**Crystals of space group R3m compared by band gap, effective hole mass and effective electron mass**

The table lists the band gap, effective hole mass and effective electron mass of 9 crystals of space group R3m, calculated with PBE+D4 in CP2K. The crystal structures had been relaxed with PBEsol before these calculations.

\begin{tabular}{lrrr}
\hline
crystal & band gap (eV) & hole mass (mₑ) & electron mass (mₑ) \\
\hline
MgCd4Te2Se3 & 0.4 & 0.21 & 0.07 \\
Al2Ga3Sb5 & 0.4 & 0.08 & 0.03 \\
GaIn3P4 & 0.5 & 0.14 & 0.07 \\
Al2Ga3As5 & 0.9 & 0.13 & 0.06 \\
AlGa3As3P & 1.0 & 0.14 & 0.07 \\
AlIn3P4 & 1.1 & 0.19 & 0.09 \\
ZnSe & 1.3 & 0.24 & 0.10 \\
Al2Ga3P5 & 1.5 & 0.26 & 0.37 \\
Zn5SeS4 & 1.6 & 0.40 & 0.16 \\
\hline
\end{tabular}

Most crystals with a larger effective electron mass also have a larger band gap, with some exceptions. MgCd4Te2Se3 and Al2Ga3As5 go against this. MgCd4Te2Se3 has the larger effective electron mass (0.07 mₑ against 0.06 mₑ), yet its band gap, 0.4 eV, is smaller than that of Al2Ga3As5, 0.9 eV. The values Al2Ga3P5 1.5 eV, Al2Ga3As5 0.9 eV, Al2Ga3Sb5 0.4 eV show the band gap falling at each step down the group.

Band gaps calculated with PBE+D4 are usually smaller than measured ones.